Work function and density of states near the Fermi level of films that contain silicon

For 12 films that contain silicon, we calculated the work function and density of states near the Fermi level with PW91 in GPAW, and the results are gathered in the table below. Before these calculations, the structures were relaxed with a different method, PBE.

| crystal | crystal structure | film | work function (eV) | DOS within 0.2 eV of the Fermi level (states/eV per atom) |
|---|---|---|---|---|
| ZrHfCo4Si4(010) | C2/m | 7.5 Å | 4.55 | 1.05 |
| Ti2SiGe(010) | C2/m | 7.3 Å | 4.02 | 0.80 |
| PtSi(010) | Pnma | 3.6 Å | 4.98 | 0.61 |
| ZrTiSi2(010) | Pmn2_1 | 13.5 Å | 2.72 | 0.56 |
| NiPtSiGe(010) | P2_1/m | 7.2 Å | 4.75 | 0.55 |
| MnSi(001) | P2_13 | 9.0 Å | 4.31 | 0.55 |
| CoSi2(111) | – | 12 Å, Si at the surface | 4.96 | 0.53 |
| TiWSi4(110) | F222 | 8.2 Å | 4.34 | 0.52 |
| CoNiSi2(100) | Pmn2_1 | 9.5 Å | 4.72 | 0.43 |
| MoSiC2(11-20) | P3m1 | 9.4 Å | 4.56 | 0.40 |
| W3Si5Ge(010) | Fmm2 | 20.7 Å | 4.38 | 0.38 |
| Ni2SiGe(110) | Pmm2 | 9.1 Å | 4.69 | 0.29 |

For the density of states near the Fermi level, the two extremes are ZrHfCo4Si4(010), at 1.05 states/eV per atom, and Ni2SiGe(110), at 0.29 states/eV per atom. Knowing the density of states near the Fermi level of a crystal here tells us little about its work function. Although ZrTiSi2(010) and MnSi(001) share nearly the same density of states near the Fermi level, 0.56 states/eV per atom and 0.55 states/eV per atom, they differ clearly in work function, which is 2.72 eV for ZrTiSi2(010) and 4.31 eV for MnSi(001). The mean density of states near the Fermi level is 0.42 states/eV per atom among the 3 crystals that contain nickel and 0.60 states/eV per atom among the rest.